The following table gives calculated maximum atomic spin moment and gap between filled and empty levels for 11 point defects in crystals that contain sulfur. The calculations used r2SCAN and were carried out in VASP.

```
crystal,crystal structure,defect,max. spin moment of an atom (μB),gap between filled and empty levels (eV)
CsCSN,Pnma,"Al-doped, cell of 32 atoms",0.57,1.3
KYS2,R-3m,"P-doped, cell of 52 atoms",0.29,0.0
LiInS2,I-42d,25% Sb,0.34,0.6
MgBe4Se4S,Imm2,"Sb-doped, cell of 50 atoms",0.29,0.9
Zn2Pb6Se5S3,Pm,"Pb-on-S antisite (next to 3 Pb), cell of 32 atoms",0.36,0.0
TaCr3Ag2S8,R-3m,"Cr-on-Ag antisite, cell of 28 atoms",3.84,0.0
MgCr2S4,spinel,12.5% Pd,3.07,0.0
MgZnCd2S4,P3m1,"Mn-doped, cell of 32 atoms",4.41,1.9
SrS3,Aea2,25% Lu,0.21,0.3
MnGa2S4,I-4,"Sn-doped, cell of 35 atoms",4.38,0.6
Pb2SO5,C2/m,25% In,0.45,0.8
```

In this table, gap between filled and empty levels and maximum atomic spin moment show no clear relation to each other.